Calculated maximum zone-centre phonon frequency without LO shift, Young's modulus and Poisson's ratio of crystals of space group I-42d

For 7 crystals of space group I-42d, the maximum zone-centre phonon frequency without LO shift, Young's modulus and Poisson's ratio given below were obtained from PET-OMat-S calculations carried out in UPET.

| crystal | max. phonon at Γ, no LO shift (cm⁻¹) | Young's modulus (GPa) | Poisson's ratio |
|---|---|---|---|
| MgGeN2 | 708.54 | 204 | 0.26 |
| AlCuTe2 | 308.37 | 56 | 0.31 |
| CdPbP2 | 288.62 | 55 | 0.31 |
| MgHgS2 | 340.52 | 48 | 0.35 |
| KNiO2 | 696.51 | 45 | 0.36 |
| Hg2SeS | 237.48 | 42 | 0.34 |
| SnSe2 | 230.17 | 14 | 0.22 |

With 708.54 cm⁻¹, MgGeN2 has the highest maximum zone-centre phonon frequency without LO shift of all entries, whereas the maximum zone-centre phonon frequency without LO shift of SnSe2, 230.17 cm⁻¹, is the lowest. Young's modulus and maximum zone-centre phonon frequency without LO shift are positively correlated in this set: crystals whose Young's modulus is higher mostly have a higher maximum zone-centre phonon frequency without LO shift. This does not apply to every pair. AlCuTe2 has a higher Young's modulus than KNiO2 (56 GPa and 45 GPa) and nevertheless a lower maximum zone-centre phonon frequency without LO shift (308.37 cm⁻¹ and 696.51 cm⁻¹).